We calculated the mean nearest-neighbour distance, density and minimum direct gap for 10 crystals of space group P-3m1 with PBE+rVV10L in VASP. The results are given in the table. The mean atomic mass in the table was not a result of the calculations but followed directly from the formula.

| crystal | mean atomic mass (u) | mean nearest-neighbour distance (Å) | density (g/cm³) | minimum direct gap (eV) |
|---|---|---|---|---|
| MgH2O2 | 11.66 | 1.1991 | 2.40 | 4.295 |
| AlGa2N3 | 34.74 | 2.0858 | 6.25 | 2.442 |
| Sc2InN3 | 41.13 | 2.2668 | 5.72 | 2.092 |
| Sc2AlN3 | 26.49 | 2.1690 | 4.21 | 1.822 |
| Cs2PdC2 | 79.25 | 2.2350 | 4.49 | 1.700 |
| MoSeS | 68.99 | 2.4541 | 5.88 | 1.550 |
| WTeSe | 130.14 | 2.6173 | 9.32 | 1.308 |
| MoTeSe | 100.84 | 2.6111 | 7.25 | 1.237 |
| SrZn2P2 | 56.07 | 2.5794 | 4.53 | 0.867 |
| TiSn2S6 | 53.07 | 2.5372 | 3.96 | 0.587 |

At one end of the range stood MgH2O2, with a minimum direct gap of 4.295 eV, the largest minimum direct gap in the table. At the other end stood TiSn2S6, with 0.587 eV. When the crystals were compared by mean nearest-neighbour distance and by minimum direct gap, a larger mean nearest-neighbour distance was mostly matched by a smaller minimum direct gap. One exception was WTeSe. Its mean nearest-neighbour distance of 2.6173 Å was larger than the 2.5372 Å of TiSn2S6, but its minimum direct gap of 1.308 eV was larger than the 0.587 eV of TiSn2S6.